The table below lists the maximum zone-centre phonon frequency without LO shift and density of 10 crystals that contain cadmium, calculated with Stillinger-Weber in LAMMPS 22 Jul 2025. The mean atomic mass was not a result of the calculations. It follows from the formula.

\begin{tabular}{lrrrr}
\hline
crystal & structure & mean atomic mass (u) & max. phonon at Γ, no LO shift (cm⁻¹) & density (g/cm³) \\
\hline
Zn6CdHgS8 & P3m1 & 60.1 & 461 & 4.75 \\
Zn3CdSe2S2 & P3m1 & 66.3 & 449 & 4.90 \\
Zn2Cd2SeS3 & Pm & 66.3 & 434 & 4.81 \\
Cd2HgS3 & I-4m2 & 86.9 & 376 & 5.79 \\
Zn3Cd2HgSe6 & P3m1 & 91.3 & 323 & 6.03 \\
CdSe & wurtzite & 95.7 & 260 & 5.74 \\
ZnCd2HgTe4 & P-4m2 & 125.1 & 258 & 6.41 \\
Cd2TeSe & Pmn2\_1 & 107.8 & 246 & 5.83 \\
Cd5HgTe3Se3 & Cm & 115.2 & 234 & 6.21 \\
Cd7HgTe8 & Cm & 125.5 & 202 & 6.14 \\
\hline
\end{tabular}

In most cases, the crystals with the higher mean atomic mass also showed the higher density. An exception to this was found in CdSe compared with Cd2HgS3: 95.7 u against 86.9 u for the mean atomic mass, which is higher for CdSe, but 5.74 g/cm³ against 5.79 g/cm³ for the density, which is lower for CdSe. The density ranged from 4.75 g/cm³ for Zn6CdHgS8 to 6.41 g/cm³ for ZnCd2HgTe4. For the 4 crystals that contain sulfur, the mean density came to 5.06 g/cm³, compared with 6.06 g/cm³ for the others.

Whether all of these crystals can actually be made was not shown by the calculations, and some exist only on paper.